**Computed band gaps for crystals that contain oxygen**

Listed below are 8 crystals that contain oxygen together with their band gaps. These values were obtained from calculations with r2SCAN performed in GPAW 26.7.0. The column for the mean atomic mass was determined by the formula of each compound, not by the calculations.

```
crystal	structure	band gap (eV)	mean atomic mass (u)
NbPb2O4	I4/mmm	0.0	82
Si2SnO6	C222	4.0	30
Na2Si2O5	Ccc2	5.1	20
BaSrHfTiO6	Cm	2.9	55
K3NaTe2O6	P-3	3.9	41
Mg2Zn2CdO5	Imm2	1.6	37
CaZrTiPbO6	F-43m	3.0	48
Ba3SiO	Pm-3m	0.0	91
```

Crystals with a larger band gap generally had a lower mean atomic mass. A comparison of CaZrTiPbO6 and Mg2Zn2CdO5 gave a contrary result: CaZrTiPbO6 had a larger band gap (3.0 eV, against 1.6 eV for Mg2Zn2CdO5), but its mean atomic mass was higher (48 u, against 37 u).

The calculations themselves did not show that all the crystals were attainable, and some were known only as theoretical structures.